## Band gap and volume per atom of crystals of space group R-3c

This table lists the band gap and volume per atom of 13 crystals of space group R-3c. We calculate all values with r2SCAN in GPAW 26.7.0.

```
crystal  band gap (eV)  volume per atom (Å³)
InBr3             1.55                 29.73
TeSe3             0.00                 25.04
CdCS3             0.90                 20.14
CdPbO3            0.00                 14.43
CaSiO3            4.37                 13.84
NbCu5             0.00                 12.79
LiBiO3            1.12                 11.86
LaNiO3            0.00                 11.17
MgGeO3            3.24                 10.94
LiTaO3            3.75                 10.68
MgSiO3            4.62                 10.55
YAlO3             5.65                 10.14
MgCO3             5.78                  9.30
```

The volume per atom and the band gap tend to move in opposite directions: a larger volume per atom usually comes with a smaller band gap. The tendency does not hold for InBr3 and NbCu5. Although InBr3 has a larger volume per atom (29.73 Å³, against 12.79 Å³ for NbCu5), its band gap of 1.55 eV is larger than the 0.00 eV of NbCu5. The mean volume per atom is 11.43 Å³ among the 9 crystals that contain oxygen and 21.93 Å³ among the others. The table's largest volume per atom belongs to InBr3 (29.73 Å³), its smallest to MgCO3 (9.30 Å³). The series MgCO3 9.30 Å³, MgSiO3 10.55 Å³, MgGeO3 10.94 Å³ replaces one element by the next one down its group, and the volume per atom grows at every step.